**Longitudinal speed of sound, Debye temperature, density and bulk modulus of crystals that contain selenium**

Below are calculated values of the longitudinal speed of sound, Debye temperature, density and bulk modulus for 14 crystals that contain selenium. The method throughout was PBEsol, run in VASP 6.6.1.

```
crystal	longitudinal speed of sound (km/s)	elastic Debye temperature (K)	density (g/cm³)	bulk modulus (GPa)
ZrCdAu6Se6 (R3)	1.8	109.91	9.1	17
CdHg5Se6 (P31m)	3.0	148.03	7.6	51
SnPb3Se4 (Pm-3m)	3.5	212.49	7.8	55
Cd4TeSeS2 (Cm)	3.7	185.45	5.4	52
Mg6Te5Se (P31m)	3.8	186.31	3.7	38
Cd2SeS (P3m1)	3.8	195.92	5.3	57
GaCuSiSe4 (I-4)	4.0	265.16	5.0	44
Zn2TeSe (R3m)	4.0	244.07	5.6	57
CaY2TeSe3 (Pm)	4.1	257.20	4.8	42
Ga2AgAsSe2 (I-4m2)	4.1	238.99	5.6	62
CuSe2 (Pnnm)	4.3	265.08	6.5	80
Mg2CdSeS2 (Cmc2_1)	4.7	252.42	3.5	56
K4Li4SeS3 (I4mm)	4.8	334.49	2.3	29
Li4SeS (R-3m)	5.8	460.47	2.4	39
```

Density and longitudinal speed of sound broadly run against each other here: a higher density usually comes with a lower longitudinal speed of sound. It does not hold for CuSe2 against Mg6Te5Se: density 6.5 g/cm³ against 3.7 g/cm³, but longitudinal speed of sound 4.3 km/s against 3.8 km/s, so the longitudinal speed of sound of CuSe2 is higher.